## Refractive index and effective hole mass of crystals that contain phosphorus

We collect here the refractive index and effective hole mass of 6 crystals that contain phosphorus. Each value was computed with LDA using Quantum ESPRESSO 7.5. The atomic positions and cell shapes had been optimised with PBEsol in advance.

| crystal | structure | long-wavelength refractive index | hole mass (mₑ) |
|---|---|---|---|
| GaP | zinc blende | 3.300 | 0.2 |
| BP | zinc blende | 3.034 | 0.3 |
| Al4AsP3 | I-42m | 2.952 | 0.3 |
| Al4AsP3 | P-4m2 | 2.952 | 0.3 |
| Li9P2N | R-3m | 2.372 | 0.9 |
| Li9PN2 | R-3m | 2.414 | 1.1 |

Of the crystals listed, GaP has the highest refractive index, at 3.300. The lowest refractive index belongs to Li9P2N, at 2.372. Crystals with a higher refractive index tend to have a smaller effective hole mass. The trend does not hold for Li9PN2 relative to Li9P2N. The refractive index is higher for Li9PN2 (2.414) than for Li9P2N (2.372). The effective hole mass of Li9PN2 (1.1 mₑ) is nonetheless larger than that of Li9P2N (0.9 mₑ).